### Calculated minimum direct gap, electron affinity and ionisation energy for films with (11-20) faces that contain germanium

Calculated minimum direct gap, electron affinity and ionisation energy are given for 9 films with (11-20) faces that contain germanium. The calculations were done with HSE06@PBE in GPAW 26.7.0. For the structures, an earlier relaxation with PBE was used.

```
crystal          crystal structure             film  minimum direct gap (eV)  electron affinity (eV)  ionisation energy (eV)
SrMoGeO6(11-20)               P312           10.3 Å                    4.144                     4.3                     8.4
MgGeN2(11-20)                 P3m1            9.7 Å                    1.856                     3.9                     5.8
GeTe(11-20)                    R3m            4.2 Å                    1.149                     3.8                     4.8
GeSnTeS(11-20)                 R3m            4.2 Å                    1.938                     3.6                     5.2
CaGaGeH(11-20)                P3m1           10.4 Å                    1.108                     3.4                     4.3
SiGe5(11-20)                  P3m1  8.1 Å, H-capped                    1.828                     3.2                     4.9
Si3Ge(11-20)                   R3m  7.8 Å, H-capped                    1.842                     3.2                     5.1
Si5Ge(11-20)                  P3m1  5.9 Å, H-capped                    2.167                     3.1                     5.2
SiGe(11-20)                   P3m1  4.0 Å, H-capped                    2.752                     2.7                     5.4
```

- A tendency is seen between minimum direct gap and ionisation energy. Where the minimum direct gap is larger, the ionisation energy is mostly higher too.
- Si5Ge(11-20) is an exception. Its minimum direct gap is larger than that of MgGeN2(11-20) (2.167 eV against 1.856 eV). Yet its ionisation energy, 5.2 eV, is lower than that of MgGeN2(11-20), 5.8 eV.
- The minimum direct gap ranges from 1.108 eV for CaGaGeH(11-20) to 4.144 eV for SrMoGeO6(11-20).